Germanium vacancies compared by outward shift of the neighbours and maximum shift of a host atom

We calculate the outward shift of the neighbours and maximum shift of a host atom of 9 germanium vacancies with PBEsol in GPAW and collect the values in the table below.

<table>
<tr><th>crystal</th><th>crystal structure</th><th>defect</th><th>mean outward shift of neighbours (Å)</th><th>max. shift of a host atom (Å)</th></tr>
<tr><td>Ge5Sn3</td><td>R3m</td><td>Ge vacancy (site 4 of 5), cell of 31 atoms</td><td>−0.511</td><td>1.903</td></tr>
<tr><td>Ge7C</td><td>P-3m1</td><td>Ge vacancy (site 5 of 7), cell of 47 atoms</td><td>−0.473</td><td>0.510</td></tr>
<tr><td>SiGe4</td><td>C2/m</td><td>Ge vacancy (site 4 of 4), cell of 29 atoms</td><td>−0.372</td><td>0.453</td></tr>
<tr><td>Si2GeC</td><td>R3m</td><td>Ge vacancy, cell of 27 atoms</td><td>−0.362</td><td>0.518</td></tr>
<tr><td>ZnGeAs2</td><td>I-42d</td><td>Ge vacancy, cell of 31 atoms</td><td>−0.335</td><td>0.335</td></tr>
<tr><td>Si3Ge5</td><td>Cm</td><td>Ge vacancy (site 1 of 5), cell of 31 atoms</td><td>−0.257</td><td>0.347</td></tr>
<tr><td>Si7Ge5</td><td>Cm</td><td>Ge vacancy (site 5 of 5), cell of 23 atoms</td><td>−0.189</td><td>0.602</td></tr>
<tr><td>TaGe2</td><td>P6_222</td><td>Ge vacancy, cell of 26 atoms</td><td>−0.055</td><td>0.226</td></tr>
<tr><td>SiGe5N8</td><td>R-3m</td><td>Ge vacancy (6-fold site), cell of 27 atoms</td><td>0.135</td><td>0.209</td></tr>
</table>

The Ge vacancy in Ge5Sn3 has the largest maximum shift of a host atom in the table, 1.903 Å, and the Ge vacancy in SiGe5N8 the smallest, 0.209 Å. A larger maximum shift of a host atom tends to go with a smaller outward shift of the neighbours. Compare the Ge vacancy in Si7Ge5 with the Ge vacancy in SiGe4: the Ge vacancy in Si7Ge5 has the larger maximum shift of a host atom (0.602 Å versus 0.453 Å) but the larger outward shift of the neighbours (−0.189 Å versus −0.372 Å).